### Computed lattice parameter a, bulk modulus, minimum optical phonon frequency and Debye temperature for crystals of space group Cmm2 that contain oxygen

We calculate the lattice parameter a, bulk modulus, minimum optical phonon frequency and Debye temperature of 6 crystals of space group Cmm2 that contain oxygen with SevenNet-l3i5, using SevenNet 0.13.0, and collect the values in the table below.

<table>
<tr><th>crystal</th><th>a (Å)</th><th>bulk modulus (GPa)</th><th>min. optical phonon at Γ (cm⁻¹)</th><th>elastic Debye temperature (K)</th></tr>
<tr><td>SiGeSn2O8</td><td>6.4757</td><td>198.4</td><td>146.00</td><td>649.05</td></tr>
<tr><td>HfGe2SnO8</td><td>6.5776</td><td>195.2</td><td>108.34</td><td>566.87</td></tr>
<tr><td>Ba3Ti2SnO9</td><td>5.7457</td><td>126.4</td><td>76.12</td><td>498.36</td></tr>
<tr><td>Hf2TiNbO8</td><td>6.7942</td><td>203.4</td><td>80.07</td><td>493.04</td></tr>
<tr><td>SiGePb2O8</td><td>6.6452</td><td>131.5</td><td>74.86</td><td>421.48</td></tr>
<tr><td>Hf2TaWO8</td><td>6.9297</td><td>211.0</td><td>65.62</td><td>411.18</td></tr>
</table>

Of all entries, SiGeSn2O8 reaches the highest Debye temperature (649.05 K), while Hf2TaWO8 shows the lowest (411.18 K). The table shows a tendency for the minimum optical phonon frequency to increase along with the Debye temperature. Ba3Ti2SnO9 departs from this tendency: its Debye temperature is higher than that of Hf2TiNbO8 (498.36 K against 493.04 K), yet its minimum optical phonon frequency is lower (76.12 cm⁻¹ against 80.07 cm⁻¹). For the 3 crystals that contain tin, the mean Debye temperature comes to 571.43 K. The remaining crystals average 441.90 K.